### Computed defect formation energy and outward shift of the neighbours of point defects in crystals that contain germanium

The table below collects the defect formation energy and outward shift of the neighbours of 8 point defects in crystals that contain germanium, all of which were calculated at the MACE-MPA-0 level with MACE 0.3.16.

```
crystal    crystal structure                                             defect  defect formation energy (eV)  mean outward shift of neighbours (Å)
Si2Ge3C3                P3m1         Si vacancy (site 2 of 2), cell of 31 atoms                         −0.15                                 0.250
Ge3As4                  P31c         As vacancy (site 3 of 4), cell of 27 atoms                          0.74                                −0.246
Ge3C                     R3m                 Ge-on-C antisite, cell of 28 atoms                          0.90                                 0.315
Ti5Ge3              P6_3/mcm         Ti vacancy (8-fold site), cell of 31 atoms                          1.25                                −0.066
Pt2SiGe               P2_1/m                       Si vacancy, cell of 31 atoms                          1.38                                 0.016
Sr2LiGe3                Pnnm        Sr vacancy (11-fold site), cell of 47 atoms                          2.31                                −0.063
Mg4SiGeO8               P3m1  Si-on-Mg antisite (site 2 of 2), cell of 28 atoms                          4.62                                 0.021
Si2GeSnO8               Cmmm                       Si vacancy, cell of 23 atoms                         12.94                                 0.155
```

The Si vacancy in Si2Ge3C3 has the lowest defect formation energy in the table, −0.15 eV, whereas that of the Si vacancy in Si2GeSnO8, 12.94 eV, is the highest. Knowing the outward shift of the neighbours of a crystal in this set says little about its defect formation energy, since the two vary without any evident pattern. The energies of the defects, all of which are neutral, are given for the exchange of atoms with the pure elements.